The table covers 8 films that contain magnesium. Each row gives the electron affinity, minimum direct gap and ionisation energy as calculated with SCAN in VASP. All geometries come from an earlier relaxation with r2SCAN.

\begin{tabular}{lrrrrr}
\hline
crystal & crystal structure & film & electron affinity (eV) & minimum direct gap (eV) & ionisation energy (eV) \\
\hline
MgZnO2(001) & I4\_1/amd & 10.6 Å & 2.721 & 3.421 & 4.6 \\
MgSe(001) & rock salt & 5.4 Å & 2.789 & 3.235 & 5.8 \\
MgTe(10-10) & wurtzite & 11.9 Å & 3.051 & 3.007 & 6.1 \\
MgZn2Te3(11-20) & P3m1 & 8.7 Å & 3.251 & 2.378 & 5.6 \\
MgPbSe2(11-20) & R-3m & 8.1 Å & 3.313 & 2.182 & 5.3 \\
Mg2C(110) & antifluorite & 7.7 Å & 3.560 & 0.459 & 4.0 \\
MgCd2S3(010) & Imm2 & 18.4 Å & 4.232 & 2.330 & 6.6 \\
MgC2(001) & I4/mmm & 11.2 Å & 4.404 & 2.905 & 7.1 \\
\hline
\end{tabular}

The electron affinity ranges from 2.721 eV for MgZnO2(001) up to 4.404 eV for MgC2(001). The electron affinity and the minimum direct gap tend to move in opposite directions in this table. The trend breaks for MgC2(001) and MgPbSe2(11-20). Although MgC2(001) has the larger electron affinity of the two (4.404 eV and 3.313 eV), its minimum direct gap is larger, at 2.905 eV against 2.182 eV.